### Crystals that contain platinum: Young's modulus, elastic constant C13 and formation energy

MACE-MPA-0+D3(BJ) calculations in MACE 0.3.16 give the Young's modulus, elastic constant C13 and formation energy of the 14 crystals that contain platinum listed here.

```
crystal     structure  Young's modulus (GPa)  C13 (GPa)  formation energy (eV/atom)
Hf2AlPt2Sb      I-42d                 163.00     125.87                      -0.943
Ti2Pt2SiGe        R3m                 159.72     140.43                      -0.887
ScAgPt3O8         R3m                  85.18     101.32                      -1.122
InAgPt3O8         R3m                  84.05      80.70                      -0.776
TiPtS4           P3m1                  70.66      17.88                      -0.897
AlAgPt3O8         R3m                  66.27     101.90                      -0.930
ZrPtS4          P-3m1                  62.73      14.06                      -1.022
PtSnS4           P3m1                  59.87      20.90                      -0.494
ZrPtS4           P3m1                  58.57      15.63                      -1.016
PtSnS4          P-3m1                  58.14      22.45                      -0.496
Hf3PtSe5S3       P3m1                  55.94      16.69                      -1.259
Li2PtH4        I4/mmm                  43.12      16.55                      -0.495
K4NiPtH4       P4/mmm                  23.04       7.53                      -0.191
K2PtI4         P4/mmm                  16.84       5.81                      -1.143
```

The Young's modulus is highest for Hf2AlPt2Sb and lowest for K2PtI4, at 163.00 GPa and 16.84 GPa. Elastic constant C13 and Young's modulus tend to rise together, with a higher elastic constant C13 mostly paired with a higher Young's modulus. Exceptions exist. For PtSnS4 (P-3m1), the elastic constant C13 is 22.45 GPa and the Young's modulus 58.14 GPa, for ZrPtS4 (P-3m1) they are 14.06 GPa and 62.73 GPa, so the elastic constant C13 of PtSnS4 (P-3m1) is higher while its Young's modulus is lower.